The table below lists the volume per atom and band gap I have calculated so far for 17 crystals of two elements, using PBE+D3(BJ) in the unnamed plane-wave code. The column of mean atomic mass is derived from the formula of each crystal rather than calculated.

```json
[
  {"crystal": "Al2O3 (Pmm2)", "volume per atom (Å³)": 9.6, "band gap (eV)": 3.80, "mean atomic mass (u)": 20.4},
  {"crystal": "AlN (P6_3/mmc)", "volume per atom (Å³)": 9.7, "band gap (eV)": 3.44, "mean atomic mass (u)": 20.5},
  {"crystal": "H2Se (P4mm)", "volume per atom (Å³)": 15.7, "band gap (eV)": 0.00, "mean atomic mass (u)": 27.0},
  {"crystal": "MgS (rock salt)", "volume per atom (Å³)": 17.1, "band gap (eV)": 2.85, "mean atomic mass (u)": 28.2},
  {"crystal": "TiAl2 (Cmmm)", "volume per atom (Å³)": 15.3, "band gap (eV)": 0.00, "mean atomic mass (u)": 33.9},
  {"crystal": "CaS (rock salt)", "volume per atom (Å³)": 22.4, "band gap (eV)": 2.29, "mean atomic mass (u)": 36.1},
  {"crystal": "ZrO2 (P4_2/nmc)", "volume per atom (Å³)": 11.3, "band gap (eV)": 4.05, "mean atomic mass (u)": 41.1},
  {"crystal": "ZnS (wurtzite)", "volume per atom (Å³)": 19.4, "band gap (eV)": 2.24, "mean atomic mass (u)": 48.7},
  {"crystal": "SrO (NiAs type)", "volume per atom (Å³)": 16.8, "band gap (eV)": 3.13, "mean atomic mass (u)": 51.8},
  {"crystal": "SiSe2 (Ibam)", "volume per atom (Å³)": 27.0, "band gap (eV)": 1.48, "mean atomic mass (u)": 62.0},
  {"crystal": "Ta3N4 (P-3m1)", "volume per atom (Å³)": 11.9, "band gap (eV)": 0.00, "mean atomic mass (u)": 85.6},
  {"crystal": "CdSe (wurtzite)", "volume per atom (Å³)": 28.6, "band gap (eV)": 0.63, "mean atomic mass (u)": 95.7},
  {"crystal": "WSe2 (C2)", "volume per atom (Å³)": 21.7, "band gap (eV)": 1.35, "mean atomic mass (u)": 113.9},
  {"crystal": "Cs2Br (CdI2 type)", "volume per atom (Å³)": 68.2, "band gap (eV)": 0.00, "mean atomic mass (u)": 115.2},
  {"crystal": "AgI (wurtzite)", "volume per atom (Å³)": 34.4, "band gap (eV)": 1.37, "mean atomic mass (u)": 117.4},
  {"crystal": "Bi2Br3 (P-3m1)", "volume per atom (Å³)": 32.0, "band gap (eV)": 0.00, "mean atomic mass (u)": 131.5},
  {"crystal": "HgTe (P3_221)", "volume per atom (Å³)": 30.2, "band gap (eV)": 0.43, "mean atomic mass (u)": 164.1}
]
```

I see a general tendency for a larger volume per atom to go with a higher mean atomic mass. The trend does not hold for CaS and Ta3N4. Although the volume per atom of CaS is larger (22.4 Å³ compared with 11.9 Å³), its mean atomic mass of 36.1 u is lower than the 85.6 u of Ta3N4. I also found H2Se and ZrO2 to go against the trend. The volume per atom of H2Se is larger, at 15.7 Å³ compared with 11.3 Å³ for ZrO2, but its mean atomic mass is lower, at 27.0 u against 41.1 u. Cs2Br comes out with the largest volume per atom in the table, 68.2 Å³, while the smallest volume per atom, 9.6 Å³, belongs to Al2O3.